**Calculated values for films that contain calcium, minimum direct gap, ionisation energy and electron affinity**

For 11 films that contain calcium we calculated the minimum direct gap, ionisation energy and electron affinity with HSE06@PBE, using GPAW. The results are collected in the table below. Structural relaxation was done separately, with PBEsol, ahead of the calculations reported here.

| crystal | crystal structure | film | minimum direct gap (eV) | ionisation energy (eV) | electron affinity (eV) |
|---|---|---|---|---|---|
| CaZn2Sb2(0001) | – | 8 Å, Zn at the surface | 0.901 | 5.368 | 4.47 |
| CaMoO4(001) | – | 8 Å, O at the surface | 5.222 | 8.618 | 3.40 |
| CaMg2Bi2(0001) | P-3m1 | 15.2 Å | 1.240 | 4.033 | 2.79 |
| Ca2SbBr(11-20) | P-6m2 | 10.6 Å | 2.109 | 4.794 | 2.68 |
| Ca2NCl(11-20) | R-3m | 7.2 Å | 2.113 | 3.546 | 1.46 |
| Ca2HN(10-10) | P-3m1 | 12.0 Å | 1.577 | 2.752 | 1.29 |
| SrCa3O4(010) | C2/m | 3.4 Å | 3.576 | 4.833 | 1.26 |
| CaMgO4(001) | P2_1/c | 5.2 Å | 5.072 | 6.028 | 1.07 |
| BaCa2F6(10-10) | P-3m1 | 10.5 Å | 7.818 | 8.679 | 1.01 |
| Ba2CaB2O6(100) | C2/m | 12.6 Å | 4.489 | 5.318 | 0.83 |
| Rb2CaH4(001) | I4/mmm | 14.6 Å | 4.327 | 4.791 | 0.63 |

- The largest minimum direct gap in the table belongs to BaCa2F6(10-10), and the smallest minimum direct gap belongs to CaZn2Sb2(0001).
- Sorting by ionisation energy and by minimum direct gap gives broadly similar orders, since crystals with a higher ionisation energy tend to have a larger minimum direct gap.
- When CaZn2Sb2(0001) and Ca2NCl(11-20) are compared, the tendency is reversed: CaZn2Sb2(0001) has the higher ionisation energy, 5.368 eV against 3.546 eV, yet its minimum direct gap is smaller, 0.901 eV against 2.113 eV.
- CaZn2Sb2(0001) and Ba2CaB2O6(100) are close in ionisation energy, at 5.368 eV and 5.318 eV, while their minimum direct gap differs noticeably: 0.901 eV for CaZn2Sb2(0001), 4.489 eV for Ba2CaB2O6(100).